Computed distance to the site's neighbours and gap between filled and empty levels of point defects in crystals that contain tantalum

For 9 point defects in crystals that contain tantalum I computed distance to the site's neighbours and gap between filled and empty levels at the PBEsol level in the unnamed code. The table gives the values.

| crystal | crystal structure | defect | mean distance to neighbours (Å) | gap between filled and empty levels (eV) |
|---|---|---|---|---|
| TaNbO5 | Amm2 | Ru-doped, +2.4% biaxial strain in the (001) plane, cell of 28 atoms | 1.95 | 0.000 |
| Ta2O5 | Cmmm | 8.33% Mo | 1.97 | 0.098 |
| Y2TaNbO8 | C2 | F-doped, cell of 24 atoms | 2.09 | 0.074 |
| Li7TaO6 | R3 | Na-doped, cell of 28 atoms | 2.19 | 4.380 |
| KNaTa2O6 | P4/mmm | Cl-doped, cell of 40 atoms | 2.39 | 0.000 |
| YTaO4 | P2/c | 12.5% Se | 2.49 | 2.912 |
| TaNbP2 | Imm2 | 20% Ti | 2.50 | 0.000 |
| ScTaPb2O6 | Pmm2 | Bi-doped, cell of 40 atoms | 2.50 | 0.000 |
| TaBiO4 | P-1 | P-doped, cell of 24 atoms | 2.51 | 0.488 |

No clear connection between the gap between filled and empty levels and the distance to the site's neighbours shows up in these results.